**The distance to the site's neighbours and change in volume per atom of point defects in crystals that contain tellurium**

The table below collects the distance to the site's neighbours and change in volume per atom of 9 point defects in crystals that contain tellurium, all of which were calculated with GFN1-xTB in tblite.

```
crystal     crystal structure                      defect  mean distance to neighbours (Å)  change in volume (%)
W4TeS7                   P3m1   P-doped, cell of 36 atoms                           2.4787                −0.644
BeTe                 wurtzite                    12.5% Bi                           2.4778                 1.286
Mo3TeSe4S                  Cm  Sb-doped, cell of 27 atoms                           2.7527                −2.240
WMo3TeSe7                  Cm   S-doped, cell of 24 atoms                           2.4637                −0.810
Mo4TeSe5S2               P3m1                    6.67% Cl                           2.9062                 0.688
Mo4TeSe4S3                 Cm  As-doped, cell of 24 atoms                           2.6051                −2.911
Bi4TeSe                 P-3m1                    16.7% Br                           3.2670                 0.625
CdPb3Te4                 R-3m  Cu-doped, cell of 32 atoms                           2.8966                −2.590
Be4Te3Se                P-43m  Bi-doped, cell of 32 atoms                           2.4682                 0.651
```

No clear relation between the change in volume per atom and the distance to the site's neighbours emerges from these results. Within this set, Bi4TeSe with 16.7% Br has the largest distance to the site's neighbours, at 3.2670 Å, whereas S-doped WMo3TeSe7 has the smallest distance to the site's neighbours, at 2.4637 Å.